## Results for gap between filled and empty levels and defect formation energy of point defects in crystals that contain tellurium

The following table gives the calculated gap between filled and empty levels and defect formation energy of 9 point defects in crystals that contain tellurium. The calculations were carried out with LDA in Quantum ESPRESSO 7.5.

| crystal | crystal structure | defect | gap between filled and empty levels (eV) | defect formation energy (eV) |
|---|---|---|---|---|
| CdTe | zinc blende | Te vacancy, cell of 31 atoms | 1.0 | 2.253 |
| GeBiSbTe4 | – | Te vacancy (next to 3 Bi and 3 Ge), sheet, cell of 27 atoms | 0.4 | 1.622 |
| Sb4Te3S3 | C2/m | Te vacancy (3-fold site), cell of 29 atoms | 0.3 | 1.341 |
| CdHgTeSe | P3m1 | Se vacancy, cell of 35 atoms | 0.2 | 1.966 |
| BiSb3Te4S2 | Cm | Te-on-S antisite (3-fold site), cell of 30 atoms | 0.1 | 0.318 |
| Zn3CdHg2Te6 | P3m1 | Hg vacancy (site 1 of 2), cell of 35 atoms | 0.0 | 0.924 |
| SnTe | rock salt | Sn-on-Te antisite, cell of 32 atoms | 0.0 | 1.726 |
| BaTe | rock salt | Ba vacancy, cell of 31 atoms | 0.0 | 2.639 |
| Ge2TeS | Cm | S vacancy, cell of 35 atoms | 0.0 | 2.387 |

No clear relation between the defect formation energy and the gap between filled and empty levels can be discerned in this table.

The defects are neutral, and their energies refer to atoms exchanged with the pure elements.